The table below lists the distance to the site's neighbours, substitution energy and change in volume per atom of 9 point defects in crystals that contain tellurium, all calculated with rev-vdW-DF2 in VASP 6.6.1.

| crystal | crystal structure | defect | mean distance to neighbours (Å) | substitution energy (eV) | change in volume (%) |
|---|---|---|---|---|---|
| GeSb2Te2Se2 | R3m | Zn-doped, cell of 28 atoms | 3.0045 | −0.4 | −1.30 |
| SnBiSbTe4 | R3m | Pb-doped, cell of 28 atoms | 3.2189 | −0.1 | −0.68 |
| NbMoTe4 | P-6m2 | V-doped, cell of 24 atoms | 2.7014 | 0.0 | −0.32 |
| MoTe2 | P6_3/mmc | Ca-doped, cell of 24 atoms | 2.9711 | 0.9 | 3.32 |
| Sb4Te5Se | R3m | P-doped, cell of 40 atoms | 2.7136 | 1.0 | −1.36 |
| WMo3Te6S2 | P-6m2 | I-doped, cell of 36 atoms | 2.8221 | 1.0 | 1.81 |
| Ga2TeSe | P6_3mc | Sb-doped, +0.8% biaxial strain in the (0001) plane, cell of 32 atoms | 2.6359 | 1.1 | −0.65 |
| WTeS | P-6m2 | N-doped, cell of 24 atoms | 2.0504 | 1.7 | −1.70 |
| WMoTeS3 | P3m1 | In-doped, cell of 24 atoms | 2.5834 | 4.3 | 3.18 |

On the whole, the substitution energy goes down as the distance to the site's neighbours goes up: where the distance to the site's neighbours is larger, the substitution energy tends to be lower. The tendency does not hold everywhere. Compare I-doped WMo3Te6S2 and V-doped NbMoTe4: the distance to the site's neighbours is 2.8221 Å for I-doped WMo3Te6S2 and 2.7014 Å for V-doped NbMoTe4, while the substitution energy is 1.0 eV for I-doped WMo3Te6S2 and 0.0 eV for V-doped NbMoTe4, so the substitution energy of I-doped WMo3Te6S2 is higher. Taking only the 3 crystals that contain sulfur, we get a mean substitution energy of 2.3 eV. The other crystals give 0.4 eV.